## Volume per atom, density and formation energy of crystals that contain oxygen

Let's look at 9 crystals that contain oxygen. We use SevenNet with SevenNet-l3i5 to calculate their volume per atom, density and formation energy, and the table sums them up. We work out the mean atomic mass from the formula, so it isn't a result of the calculations.

| crystal | structure | volume per atom (Å³) | density (g/cm³) | formation energy (eV/atom) | mean atomic mass (u) |
|---|---|---|---|---|---|
| Ti2GeO6 | C222 | 19.2 | 2.54 | -2.5496 | 29.37 |
| SrTiO3 | I4/mcm | 12.2 | 4.98 | -3.1447 | 36.70 |
| La2YCu3O6 | C2/m | 17.5 | 5.18 | -2.3443 | 54.45 |
| CsZr2InO6 | P4/mmm | 14.9 | 5.87 | -2.2704 | 52.62 |
| CdO | P4_2/mnm | 17.9 | 5.96 | -0.9912 | 64.20 |
| K2TaBiO6 | Fm-3m | 14.1 | 6.66 | -1.8707 | 56.41 |
| HfSiO4 | P-4m2 | 10.3 | 7.26 | -2.6267 | 45.10 |
| Hf2GeO6 | P-3m1 | 10.4 | 9.30 | -2.6233 | 58.40 |
| ZrHf3O8 | P-43m | 11.2 | 9.34 | -3.4320 | 62.89 |

When the volume per atom goes up, the density mostly goes down. One exception shows up with CdO and SrTiO3: CdO has the larger volume per atom (17.9 Å³ against 12.2 Å³), and still its density is higher, 5.96 g/cm³ against 4.98 g/cm³. Compare CdO with SrTiO3. The atoms of CdO take up more room, but they are also heavier on average: 64.20 u against 36.70 u. Since density is the mean atomic mass divided by the volume per atom, that mass difference is what makes CdO the denser one. Another pair that doesn't fit is ZrHf3O8 and HfSiO4. If you put their numbers side by side, the volume per atom is 11.2 Å³ for ZrHf3O8 and 10.3 Å³ for HfSiO4, so ZrHf3O8 has the larger volume per atom. The density, though, is 9.34 g/cm³ for ZrHf3O8 and 7.26 g/cm³ for HfSiO4, which makes it higher for ZrHf3O8. ZrHf3O8 has the larger volume per atom, yet it is the denser of the two. The reason is that its atoms are heavier on average, 62.89 u against 45.10 u for HfSiO4. Density is mean atomic mass over volume per atom, so the heavier atoms more than make up for the extra room. If we split the table, the 3 crystals that contain hafnium average 10.6 Å³ in volume per atom, while the rest average 16.0 Å³. If we scan the volume per atom column, Ti2GeO6 comes out on top and HfSiO4 ends up at the bottom.